### Survey of crystals that contain tellurium with respect to electronic permittivity, minimum optical phonon frequency, density and maximum zone-centre phonon frequency without LO shift

The table below lists the electronic permittivity, minimum optical phonon frequency, density and maximum zone-centre phonon frequency without LO shift of 9 crystals that contain tellurium, calculated with PBE in the unnamed code.

```json
[
  {"crystal": "In2Te5", "structure": "I4/m", "electronic relative permittivity": 12.96, "min. optical phonon at Γ (cm⁻¹)": 41, "density (g/cm³)": 5.57, "max. phonon at Γ, no LO shift (cm⁻¹)": 179.66},
  {"crystal": "BaZrAg2Te4", "structure": "Cmm2", "electronic relative permittivity": 7.64, "min. optical phonon at Γ (cm⁻¹)": 23, "density (g/cm³)": 5.57, "max. phonon at Γ, no LO shift (cm⁻¹)": 232.30},
  {"crystal": "MgCdTe2", "structure": "I-42d", "electronic relative permittivity": 6.82, "min. optical phonon at Γ (cm⁻¹)": 42, "density (g/cm³)": 4.61, "max. phonon at Γ, no LO shift (cm⁻¹)": 245.85},
  {"crystal": "Mg3Zn3TeSe3S2", "structure": "P31m", "electronic relative permittivity": 5.89, "min. optical phonon at Γ (cm⁻¹)": 55, "density (g/cm³)": 3.86, "max. phonon at Γ, no LO shift (cm⁻¹)": 349.70},
  {"crystal": "MgTe", "structure": "wurtzite", "electronic relative permittivity": 5.50, "min. optical phonon at Γ (cm⁻¹)": 40, "density (g/cm³)": 3.66, "max. phonon at Γ, no LO shift (cm⁻¹)": 253.95},
  {"crystal": "Mg6TeSe5", "structure": "P3m1", "electronic relative permittivity": 4.85, "min. optical phonon at Γ (cm⁻¹)": 28, "density (g/cm³)": 3.29, "max. phonon at Γ, no LO shift (cm⁻¹)": 316.25},
  {"crystal": "Li2ZrTeO6", "structure": "R3", "electronic relative permittivity": 4.40, "min. optical phonon at Γ (cm⁻¹)": 152, "density (g/cm³)": 4.94, "max. phonon at Γ, no LO shift (cm⁻¹)": 761.38},
  {"crystal": "Ba2CaTeO6", "structure": "I4/m", "electronic relative permittivity": 3.97, "min. optical phonon at Γ (cm⁻¹)": 10, "density (g/cm³)": 5.84, "max. phonon at Γ, no LO shift (cm⁻¹)": 694.84},
  {"crystal": "Ba2CaTeO6", "structure": "Fm-3m", "electronic relative permittivity": 3.97, "min. optical phonon at Γ (cm⁻¹)": -57, "density (g/cm³)": 5.85, "max. phonon at Γ, no LO shift (cm⁻¹)": 703.31}
]
```

Across the table, the electronic permittivity tends to decrease as the maximum zone-centre phonon frequency without LO shift increases, though not in every case. One departure from the trend concerns Li2ZrTeO6 and Ba2CaTeO6 (I4/m). With a maximum zone-centre phonon frequency without LO shift of 761.38 cm⁻¹, Li2ZrTeO6 lies above Ba2CaTeO6 (I4/m) at 694.84 cm⁻¹, but its electronic permittivity, 4.40, is higher than that of Ba2CaTeO6 (I4/m), 3.97. The 3 crystals that contain oxygen have a mean electronic permittivity of 4.11, compared with 7.28 for the remaining ones.

In the phonon table, a negative frequency denotes an imaginary frequency, which indicates that the structure is not stable in this form. It should be borne in mind that these calculations do not show whether every crystal listed can be made. Some are known only as hypothetical structures.